Densities of states near the Fermi level in crystals that contain antimony, calculated values

Below are 9 crystals that contain antimony. The columns give their densities of states near the Fermi level. These values come from PBEsol calculations in Quantum ESPRESSO 7.5. The mean atomic mass does not come from the calculations. The formula fixes it.

| crystal | structure | mean atomic mass (u) | DOS within 0.2 eV of the Fermi level (states/eV per atom) |
|---|---|---|---|
| AlB3Sb2N2 | P3m1 | 41.4 | 0.155 |
| GaBSb2 | R3m | 81.0 | 0.064 |
| AgPt2SbO4 | Immm | 85.5 | 0.858 |
| Y4GaSb | R-3m | 91.2 | 0.951 |
| Sb2Se3 | Immm | 96.1 | 0.589 |
| GeSb | CsCl type | 97.2 | 0.519 |
| FeSb2 | Pnnm | 99.8 | 0.448 |
| Ga3In2Sb5 | R3m | 104.8 | 0.036 |
| LaInRh2Sb | I4mm | 116.3 | 0.697 |

In this table, the density of states near the Fermi level and the mean atomic mass show no clear relation.